## Calculated lattice parameter a, elastic constant C44 and elastic constant C33 for crystals of space group P-62m that contain germanium

The table below lists the lattice parameter a, elastic constant C44 and elastic constant C33 of 9 crystals of space group P-62m that contain germanium, all calculated with PET-OMat-S in UPET.

| crystal | a (Å) | C44 (GPa) | C33 (GPa) |
|---|---|---|---|
| Zr3Co3SiGe2 | 6.4566 | 111 | 252 |
| Pd6Si2Ge | 6.5656 | 80 | 161 |
| Cs3NbAl2Ge3 | 7.6405 | 9 | 37 |
| Co3W3SiGe2 | 6.0373 | 125 | 346 |
| TiAgGe | 6.8304 | 66 | 129 |
| Ti3Pt3Si2Ge | 6.4337 | 82 | 216 |
| Hf3Co3SiGe2 | 6.4083 | 113 | 278 |
| Pd3Pt3Si2Ge | 6.4513 | 64 | 206 |
| Ti3Co3Si2Ge | 6.0725 | 111 | 249 |

Crystals with a higher elastic constant C33 mostly had a smaller lattice parameter a. Comparing Zr3Co3SiGe2 with Ti3Pt3Si2Ge went against the tendency: the elastic constant C33 of Zr3Co3SiGe2 was higher (252 GPa against 216 GPa), yet its lattice parameter a was larger (6.4566 Å against 6.4337 Å).